For 7 crystals that contain aluminium, we calculated effective hole mass and minimum direct gap with PBE+D3, using VASP 6.6.1. The results are given in the following table. Before these calculations, all structures were relaxed with PBEsol.

```
crystal     structure  hole mass (mₑ)  minimum direct gap (eV)
LaAlO3           Imma             1.6                    3.885
AlGa5N6          P3m1             0.5                    2.180
Al3As2P         I-4m2             0.3                    1.822
AlInS3            R3c             0.7                    1.803
AlGaInN3         P2_1             0.5                    1.718
Al4GaAs5          I-4             0.2                    1.643
AlIn4As3P2      I-4m2             0.1                    0.458
```

There is a general tendency for the minimum direct gap to be larger in crystals whose effective hole mass is larger. Not every pair follows the rule. For AlInS3 the effective hole mass is 0.7 mₑ and for AlGa5N6 it is 0.5 mₑ, yet the minimum direct gap of AlInS3 (1.803 eV) is smaller than that of AlGa5N6 (2.180 eV). Averaged over the 3 crystals that contain arsenic, the effective hole mass is 0.2 mₑ. For the remaining crystals the average is 0.8 mₑ. At the upper end of the effective hole mass column stands LaAlO3 with 1.6 mₑ. At the lower end stands AlIn4As3P2 with 0.1 mₑ.